Calculations with MACE-MPA-0+D3(BJ) in MACE provided the shear modulus, Poisson's ratio, mean nearest-neighbour distance and transverse speed of sound of the 8 crystals of space group P2_1/c in the table. The calculations give no information on the synthesizability of all of these crystals. Several exist only as computed structures.

```
crystal    shear modulus (GPa)  Poisson's ratio  mean nearest-neighbour distance (Å)  transverse speed of sound (km/s)
ZrGeO4                      97             0.28                                 1.94                             4.163
TeSeO6                      87             0.21                                 1.85                             3.929
HfGeO4                     101             0.28                                 1.93                             3.560
HfO2                        90             0.30                                 2.07                             2.983
ScTaPb2O6                   65             0.32                                 2.13                             2.686
BaCaO4                      30             0.35                                 1.81                             2.620
Sr2TaBiO6                   48             0.32                                 2.14                             2.558
NaTeHO4                     11             0.21                                 1.63                             1.756
```

The shear modulus tends to increase with the transverse speed of sound: crystals whose transverse speed of sound is higher mostly have a higher shear modulus. ZrGeO4 and HfGeO4 do not follow this trend. ZrGeO4 has the higher transverse speed of sound (4.163 km/s against 3.560 km/s), but its shear modulus is lower (97 GPa against 101 GPa). The shear modulus ranges from 11 GPa for NaTeHO4 to 101 GPa for HfGeO4.